Computed densities of states near the Fermi level for crystals of space group Pm-3m

I calculated the densities of states near the Fermi level of 6 crystals of space group Pm-3m with LDA in ABINIT 10.8.3, and the table below lists the results. All geometries come from an earlier relaxation with PBEsol. The mean atomic mass is fixed by the formula, so it is not part of the calculated results.

```
crystal  mean atomic mass (u)  DOS within 0.2 eV of the Fermi level (states/eV per atom)
Ta3AlC                  116.4                                                        1.3
Sc3InB                   52.1                                                        1.0
Mn3AlC                   40.8                                                        0.8
Ti3AlC                   36.5                                                        0.6
Sc3InN                   52.7                                                        0.5
Hf3WC4                   95.9                                                        0.3
```

There is no clear trend linking the density of states near the Fermi level to the mean atomic mass across these rows.